**The isotopically pure lattice thermal conductivity at 300 K and mean nearest-neighbour distance of crystals of space group P3m1**

We calculated the isotopically pure lattice thermal conductivity at 300 K and mean nearest-neighbour distance of 11 crystals of space group P3m1. The calculations used PET-OMat-S and were run in UPET. The mean atomic mass column is not computed. It is fixed by the chemical formula.

| crystal | mean atomic mass (u) | lattice thermal conductivity at 300 K, single isotopes (W/(m K)) | mean nearest-neighbour distance (Å) |
|---|---|---|---|
| Zn3Se2S | 64 | 11.29 | 2.425 |
| Al2InSb3 | 89 | 12.14 | 2.722 |
| GaIn3As4 | 89 | 12.53 | 2.610 |
| Al2InAs3 | 66 | 19.58 | 2.507 |
| Al3GaSb4 | 80 | 22.43 | 2.694 |
| Al2InP3 | 44 | 31.15 | 2.406 |
| GaAl3As4 | 56 | 36.94 | 2.482 |
| Al2InN3 | 35 | 70.81 | 1.935 |
| B3BiAs2 | 65 | 112.03 | 2.119 |
| AlGa7N8 | 39 | 115.96 | 1.953 |
| B3SbAs2 | 51 | 324.54 | 2.109 |

The isotopically pure lattice thermal conductivity at 300 K is highest for B3SbAs2 (324.54 W/(m K)) and lowest for Zn3Se2S (11.29 W/(m K)). The isotopically pure lattice thermal conductivity at 300 K and the mean nearest-neighbour distance tend to move in opposite directions. A higher isotopically pure lattice thermal conductivity at 300 K usually comes with a smaller mean nearest-neighbour distance. Al3GaSb4 and Zn3Se2S break the tendency. With 22.43 W/(m K), Al3GaSb4 has a higher isotopically pure lattice thermal conductivity at 300 K than Zn3Se2S, which has 11.29 W/(m K). Yet the mean nearest-neighbour distance of Al3GaSb4, 2.694 Å, is larger than that of Zn3Se2S, 2.425 Å.